Calculations with MACE-MPA-0, run in MACE, provide the transverse speed of sound, longitudinal speed of sound and formation energy of the 15 crystals that contain nickel below. Unlike the other columns, the mean atomic mass follows directly from the formula, not from the calculations.

```json
[
  {"crystal": "HfCoNiSi2", "structure": "C2/m", "transverse speed of sound (km/s)": 3.152, "longitudinal speed of sound (km/s)": 5.75, "mean atomic mass (u)": 70.46, "formation energy (eV/atom)": -0.77},
  {"crystal": "HfTi2NiSi4", "structure": "Pm", "transverse speed of sound (km/s)": 2.880, "longitudinal speed of sound (km/s)": 5.94, "mean atomic mass (u)": 55.66, "formation energy (eV/atom)": -0.59},
  {"crystal": "Al2CoNi", "structure": "P2_1", "transverse speed of sound (km/s)": 3.751, "longitudinal speed of sound (km/s)": 6.73, "mean atomic mass (u)": 42.90, "formation energy (eV/atom)": -0.54},
  {"crystal": "Fe2CoNiB4", "structure": "Pm", "transverse speed of sound (km/s)": 4.157, "longitudinal speed of sound (km/s)": 7.64, "mean atomic mass (u)": 34.07, "formation energy (eV/atom)": -0.33},
  {"crystal": "AlNiCuRh", "structure": "Pmm2", "transverse speed of sound (km/s)": 2.663, "longitudinal speed of sound (km/s)": 5.40, "mean atomic mass (u)": 63.03, "formation energy (eV/atom)": -0.27},
  {"crystal": "CoNiB", "structure": "Fmmm", "transverse speed of sound (km/s)": 3.628, "longitudinal speed of sound (km/s)": 6.86, "mean atomic mass (u)": 42.81, "formation energy (eV/atom)": -0.26},
  {"crystal": "FeNiPt2", "structure": "Pmmm", "transverse speed of sound (km/s)": 2.402, "longitudinal speed of sound (km/s)": 4.66, "mean atomic mass (u)": 126.17, "formation energy (eV/atom)": -0.20},
  {"crystal": "Ni5Pd3B4", "structure": "Cm", "transverse speed of sound (km/s)": 2.689, "longitudinal speed of sound (km/s)": 5.61, "mean atomic mass (u)": 54.66, "formation energy (eV/atom)": -0.19},
  {"crystal": "Ni3CuSn2", "structure": "Immm", "transverse speed of sound (km/s)": 2.127, "longitudinal speed of sound (km/s)": 4.40, "mean atomic mass (u)": 79.51, "formation energy (eV/atom)": -0.14},
  {"crystal": "Fe2Ni9Pt", "structure": "P4/mmm", "transverse speed of sound (km/s)": 3.116, "longitudinal speed of sound (km/s)": 5.84, "mean atomic mass (u)": 69.58, "formation energy (eV/atom)": -0.08},
  {"crystal": "Mn2FeCo2Ni7", "structure": "Pm", "transverse speed of sound (km/s)": 3.406, "longitudinal speed of sound (km/s)": 6.14, "mean atomic mass (u)": 57.87, "formation energy (eV/atom)": -0.07},
  {"crystal": "Co2Ni", "structure": "P4/nmm", "transverse speed of sound (km/s)": 3.376, "longitudinal speed of sound (km/s)": 6.21, "mean atomic mass (u)": 58.85, "formation energy (eV/atom)": 0.00},
  {"crystal": "Fe2CoNi", "structure": "Pmmm", "transverse speed of sound (km/s)": 2.465, "longitudinal speed of sound (km/s)": 5.08, "mean atomic mass (u)": 57.33, "formation energy (eV/atom)": 0.00},
  {"crystal": "Ni5Pd", "structure": "P-3m1", "transverse speed of sound (km/s)": 2.788, "longitudinal speed of sound (km/s)": 5.55, "mean atomic mass (u)": 66.65, "formation energy (eV/atom)": 0.07},
  {"crystal": "NiCu2Ru", "structure": "Pmm2", "transverse speed of sound (km/s)": 2.574, "longitudinal speed of sound (km/s)": 5.10, "mean atomic mass (u)": 71.71, "formation energy (eV/atom)": 0.16}
]
```

At 7.64 km/s, the longitudinal speed of sound of Fe2CoNiB4 is the highest in the table. The lowest longitudinal speed of sound belongs to Ni3CuSn2, with 4.40 km/s. In most pairs of crystals, the one with the higher transverse speed of sound also has the higher longitudinal speed of sound. Against the trend, the longitudinal speed of sound of HfCoNiSi2 is lower than that of HfTi2NiSi4, 5.75 km/s against 5.94 km/s, although its transverse speed of sound is higher, 3.152 km/s against 2.880 km/s. Averaged over the 3 crystals that contain boron, the longitudinal speed of sound is 6.70 km/s. The remaining crystals average 5.57 km/s.